**Calculated values of outward shift of the neighbours and defect formation energy for point defects in crystals that contain indium**

The table reports outward shift of the neighbours and defect formation energy for 10 point defects in crystals that contain indium. These values were not measured but calculated, with PET-OMat-S in UPET 0.3.1.

<table>
<tr><th>crystal</th><th>crystal structure</th><th>defect</th><th>mean outward shift of neighbours (Å)</th><th>defect formation energy (eV)</th></tr>
<tr><td>GaInO3</td><td>R32</td><td>In vacancy, cell of 39 atoms</td><td>0.16</td><td>7.4</td></tr>
<tr><td>InAlN2</td><td>P3m1</td><td>N-on-Al antisite, cell of 36 atoms</td><td>0.19</td><td>7.2</td></tr>
<tr><td>ScAl3In2N6</td><td>P31m</td><td>In vacancy, cell of 35 atoms</td><td>0.03</td><td>5.9</td></tr>
<tr><td>GaInCdO4</td><td>Imma</td><td>Cd vacancy, cell of 27 atoms</td><td>0.10</td><td>5.1</td></tr>
<tr><td>GaInAsP</td><td>I2_12_12_1</td><td>Ga vacancy, cell of 31 atoms</td><td>-0.22</td><td>3.4</td></tr>
<tr><td>Ga5InN6</td><td>P3m1</td><td>N vacancy (site 5 of 6), cell of 47 atoms</td><td>0.00</td><td>2.7</td></tr>
<tr><td>AlIn2AsP2</td><td>P3m1</td><td>P-on-In antisite (next to 3 As and 1 P), cell of 24 atoms</td><td>-0.11</td><td>1.7</td></tr>
<tr><td>CaZrIn3Sn3</td><td>P4mm</td><td>Ca vacancy, cell of 31 atoms</td><td>-0.10</td><td>1.6</td></tr>
<tr><td>LiMn2InTe4</td><td>I-42m</td><td>Mn vacancy, cell of 31 atoms</td><td>-0.11</td><td>1.0</td></tr>
<tr><td>Al6InAs2P5</td><td>Imm2</td><td>P-on-As antisite (next to 2 Al and 2 In), cell of 28 atoms</td><td>-0.06</td><td>-0.2</td></tr>
</table>

In most cases, the defect formation energy is higher where the outward shift of the neighbours is larger. The tendency does not hold for the P-on-As antisite in Al6InAs2P5 and the Ga vacancy in GaInAsP. With an outward shift of the neighbours of -0.06 Å, the P-on-As antisite in Al6InAs2P5 exceeds the Ga vacancy in GaInAsP (-0.22 Å), but its defect formation energy, -0.2 eV, is lower than that of the Ga vacancy in GaInAsP, 3.4 eV. Values of the outward shift of the neighbours range from -0.22 Å for the Ga vacancy in GaInAsP to 0.19 Å for the N-on-Al antisite in InAlN2. When the table is divided into the 3 crystals that contain phosphorus and the others, mean outward shifts of the neighbours of -0.13 Å and 0.04 Å are found, respectively.

Only neutral defects are considered, with energies referred to the pure elements as the source and sink of atoms.